**Elemental crystals and their calculated Drude plasma energy and density**

In this exercise we examine 10 elemental crystals. The table reports their Drude plasma energy and density, each calculated with optB88-vdW as implemented in VASP.

```
crystal      Drude plasma energy (eV)  density (g/cm³)
Re (hcp)                        7.612            20.58
Ta (bcc)                        8.881            16.52
Rh (fcc)                        9.914            12.17
Ru (hcp)                        8.715            12.16
Zr (fcc)                        6.720             6.61
Ti (P6/mmm)                     3.206             4.73
Ti (hcp)                        3.889             4.67
Be (hcp)                        5.593             1.88
Ca (fcc)                        3.842             1.65
Li (bcc)                        6.718             0.57
```

The highest Drude plasma energy in the table belongs to Rh (9.914 eV), the lowest to Ti (P6/mmm) (3.206 eV). A higher Drude plasma energy is generally accompanied by a higher density in this table. Consider, as a counterexample, Li and Ti (P6/mmm). The Drude plasma energy is 6.718 eV for Li and 3.206 eV for Ti (P6/mmm), whereas the density is 0.57 g/cm³ and 4.73 g/cm³, so the density of Li is lower despite its higher Drude plasma energy.